Below are 8 crystals that contain platinum. For each, the table gives volume per atom and density of states near the Fermi level as calculated with revPBE in VASP 6.6.1.

```
crystal                volume per atom (Å³)  DOS within 0.2 eV of the Fermi level (states/eV per atom)
Pt2Si (I4/mmm)                         16.0                                                      0.255
Pt2Si3 (P6_3/mmc)                      16.4                                                      0.309
AlPt (CsCl type)                       14.9                                                      0.337
Pt2Ge (P6_3/mmc)                       16.2                                                      0.526
ScPt (CsCl type)                       18.4                                                      0.595
AuPt3 (Cu3Au type)                     16.3                                                      1.115
PtMoSi (half-Heusler)                  17.5                                                      1.355
Ni3Pt (Fm-3m)                          12.5                                                      1.633
```

In this table, density of states near the Fermi level and volume per atom show no clear relation. The volume per atom of ScPt is 18.4 Å³, the largest here. The volume per atom of Ni3Pt is 12.5 Å³, the smallest here.